Point defects in crystals that contain sulfur: maximum gap near the Fermi level and defect formation energy

The table lists the maximum gap near the Fermi level and defect formation energy of 12 point defects in crystals that contain sulfur, calculated with PBE+D3(BJ) in VASP.

| crystal | crystal structure | defect | max. gap near the Fermi level (eV) | defect formation energy (eV) |
|---|---|---|---|---|
| Mo4Se3S5 | Cm | Se-on-Mo antisite (site 1 of 4), cell of 24 atoms | 0.36 | 5.78 |
| WMoSe2S2 | P-6m2 | S interstitial, cell of 25 atoms | 0.39 | 2.96 |
| In4Se3S | P3m1 | S-on-Se antisite (site 2 of 3), cell of 32 atoms | 0.44 | -0.22 |
| WMoTe2S2 | P3m1 | W-on-Mo antisite, cell of 24 atoms | 0.44 | 0.40 |
| Ga2SeS | P-6m2 | Se vacancy, cell of 31 atoms | 0.45 | 2.68 |
| WMoS4 | P-6m2 | S vacancy (next to 3 W), cell of 23 atoms | 0.45 | 3.45 |
| SnS2 | CdI2 type | S vacancy, +1.6% biaxial strain in the (0001) plane, cell of 26 atoms | 0.46 | 1.20 |
| Hf4TiS10 | C2/m | H interstitial, cell of 31 atoms | 0.54 | 0.27 |
| GaInS2 | P6_3mc | Ga-on-In antisite, +1.5% biaxial strain in the (0001) plane, cell of 32 atoms | 0.74 | -0.30 |
| W4Se3S5 | Cm | Se-on-S antisite (site 5 of 5), cell of 24 atoms | 0.84 | 0.65 |
| W5Se4S6 | Cm | Se interstitial, cell of 31 atoms | 0.87 | 3.89 |
| NbS2Cl2 | C2/m | S vacancy (site 1 of 2), cell of 29 atoms | 1.21 | 0.84 |

The maximum gap near the Fermi level ranges from 0.36 eV for the Se-on-Mo antisite in Mo4Se3S5 to 1.21 eV for the S vacancy in NbS2Cl2. The defect formation energy does not follow the maximum gap near the Fermi level in any clear way here. The mean maximum gap near the Fermi level is 0.41 eV among the 4 crystals that contain molybdenum, compared with 0.69 eV among the others. All defects here carry no charge, and their energies assume that atoms are exchanged with the pure elements.